**Density of states near the Fermi level and work function of single layers**

Data: density of states near the Fermi level and work function of 11 single layers, each value calculated in Quantum ESPRESSO 7.5 with LDA. The geometries come from an earlier relaxation with PBE+D3(BJ).

```
crystal,DOS within 0.2 eV of the Fermi level (states/eV per atom),work function (eV)
TiMoS4,0.56,6.3
RuCl2O,0.25,5.9
TiSe2,0.32,5.6
TiTe2,0.50,5.0
HfTe2,0.30,5.0
AlPd4RuI2,0.90,4.9
PtTe,0.61,4.8
Al2GeI2,0.22,4.8
MoTe2,0.27,4.7
YCI,0.28,4.7
ReWS4,0.49,4.6
```

The work function ranges from 4.6 eV for ReWS4 to 6.3 eV for TiMoS4. No clear connection between the density of states near the Fermi level and the work function can be seen here.